### Crystals of space group Cmmm that contain sulfur: formation energy, mean nearest-neighbour distance and density

For 8 crystals of space group Cmmm that contain sulfur, the formation energy, mean nearest-neighbour distance and density given below were calculated with WC, using SIESTA. The mean atomic mass given in the table derives from the formula alone.

```
crystal    formation energy (eV/atom)  mean nearest-neighbour distance (Å)  mean atomic mass (u)  density (g/cm³)
Cd2PbS3                        -0.338                               2.6303                 88.03            5.951
NbSO                           -1.805                               2.1773                 46.99            5.108
HfTi3S4O4                      -2.298                               2.1218                 42.86            4.882
SrCd2S3                        -0.932                               2.6240                 68.10            4.465
CaCd2S3                        -0.848                               2.6023                 60.18            4.220
HfTi3S8                        -1.454                               2.3686                 48.21            4.047
W2MoS9                         -0.195                               2.3204                 62.68            3.818
ZrTiS4                         -1.492                               2.4301                 44.56            3.547
```

Where the mean nearest-neighbour distance is larger, the mean atomic mass is mostly higher too. ZrTiS4 departs from this tendency: its mean nearest-neighbour distance is larger than that of W2MoS9 (2.4301 Å against 2.3204 Å), yet its mean atomic mass is lower (44.56 u against 62.68 u). The mean nearest-neighbour distance is largest for Cd2PbS3, at 2.6303 Å, and smallest for HfTi3S4O4, at 2.1218 Å.